### Calculated gap between filled and empty levels and maximum atomic spin moment of point defects in crystals that contain nitrogen

We calculated the gap between filled and empty levels and maximum atomic spin moment of 11 point defects in crystals that contain nitrogen. The method was HSE06, and the program was VASP 6.6.1. The results are in the table. The geometries came from an earlier relaxation with PBE.

| crystal | crystal structure | defect | gap between filled and empty levels (eV) | max. spin moment of an atom (μB) |
|---|---|---|---|---|
| GaN | rock salt | N interstitial, cell of 33 atoms | 0.0 | 0.216 |
| Al6C3N2 | R-3m | Si-doped, cell of 33 atoms | 0.0 | 0.129 |
| Sn3N4 | Fd-3m | Sn vacancy (4-fold site), cell of 27 atoms | 0.0 | 0.617 |
| Si3Ge3N8 | R3 | Ga-doped, cell of 28 atoms | 0.0 | 0.174 |
| Si3N4 | P31c | Si vacancy (site 2 of 2), cell of 27 atoms | 0.1 | 0.342 |
| AlBN2 | – | O-doped, sheet, cell of 32 atoms | 0.2 | 0.027 |
| ScAl3N4 | Pm-3m | Si-doped, cell of 32 atoms | 1.0 | 0.174 |
| BN | I-4m2 | N vacancy, −2% biaxial strain in the (001) plane, cell of 31 atoms | 1.2 | 0.119 |
| Si5GeN8 | Pm | Bi-doped, cell of 42 atoms | 1.2 | 0.188 |
| Na3BN2 | P2_1/c | Hg-doped, cell of 24 atoms | 1.3 | 0.433 |
| Ge3N4 | I-43d | N interstitial, cell of 29 atoms | 1.7 | 0.352 |

Gap between filled and empty levels and maximum atomic spin moment showed no clear relation in this table.